The table lists the estimated Vickers hardness and Poisson's ratio of 15 crystals that contain nitrogen, which we calculate with MACE-MPA-0+D3(BJ) in MACE 0.3.16. The mean atomic mass does not come from the calculations but follows from the formula.

```
crystal,estimated Vickers hardness (GPa),Poisson's ratio,mean atomic mass (u)
Al4As2PN (I-4),6,0.3379,37.84
SiGe3Sn2N8 (C2),11,0.3219,42.53
AlGaIn3N5 (R3m),8,0.3189,51.12
InN (wurtzite),8,0.3134,64.41
Ga6As5N (P31m),5,0.2967,67.25
Si3Ge2SnN8 (Pm),11,0.2950,32.88
Al3PN2 (Imm2),11,0.2946,23.32
Ge3Sn3N8 (Imm2),15,0.2886,49.01
AlGa2In3N6 (P1),10,0.2879,49.58
Al2GaInN4 (P-4m2),14,0.2826,36.82
AlIn2Si3C3N3 (P31m),15,0.2731,34.91
Al3BP2N2 (P-4m2),11,0.2728,22.71
Al4Ga4PN7 (Cm),12,0.2660,32.24
GaAlN2 (Pmn2_1),16,0.2526,31.18
AlGa2N3 (Imm2),16,0.2500,34.74
```

A higher estimated Vickers hardness tends to go with a lower Poisson's ratio in this set. An exception is Ge3Sn3N8, whose estimated Vickers hardness of 15 GPa is higher than that of Al3BP2N2 (11 GPa), while its Poisson's ratio, 0.2886, is higher than that of Al3BP2N2, 0.2728. The comparison of SiGe3Sn2N8 with Ga6As5N gives a further exception. With 11 GPa against 5 GPa, SiGe3Sn2N8 has the higher estimated Vickers hardness, while its Poisson's ratio of 0.3219 is higher than the 0.2967 of Ga6As5N. At 0.3379, the Poisson's ratio of Al4As2PN exceeds that of every other crystal here, and at 0.2500, the Poisson's ratio of AlGa2N3 falls below all the rest.